## A table of shear modulus and effective hole mass for crystals that contain germanium

For 9 crystals that contain germanium, the shear modulus and effective hole mass were calculated with LDA. The calculations were done in GPAW. The table shows the results.

| crystal | shear modulus (GPa) | hole mass (mₑ) |
|---|---|---|
| Cs2Ge2Br3Cl3 (Cm) | 15 | 0.034 |
| Mg2SiGeO6 (R3) | 119 | 2.076 |
| HfGeO4 (Cmmm) | 121 | 1.630 |
| ZrHfGe2O8 (I-4) | 99 | 3.378 |
| GeSiC2 (P-4m2) | 172 | 0.425 |
| SiGe (R-3m) | 58 | 0.148 |
| ZrGeO4 (Cmmm) | 114 | 1.655 |
| Zn2SiGeP4 (I-4) | 56 | 0.253 |
| ZrPtGe (half-Heusler) | 67 | 0.404 |

In most cases, a larger effective hole mass goes with a higher shear modulus. Comparing ZrHfGe2O8 and GeSiC2 shows an exception. The effective hole mass is larger for ZrHfGe2O8 (3.378 mₑ) than for GeSiC2 (0.425 mₑ). The shear modulus, however, is lower for ZrHfGe2O8 (99 GPa) than for GeSiC2 (172 GPa). The table spans values of the shear modulus from 15 GPa to 172 GPa. The top value is found for GeSiC2. The bottom value is found for Cs2Ge2Br3Cl3.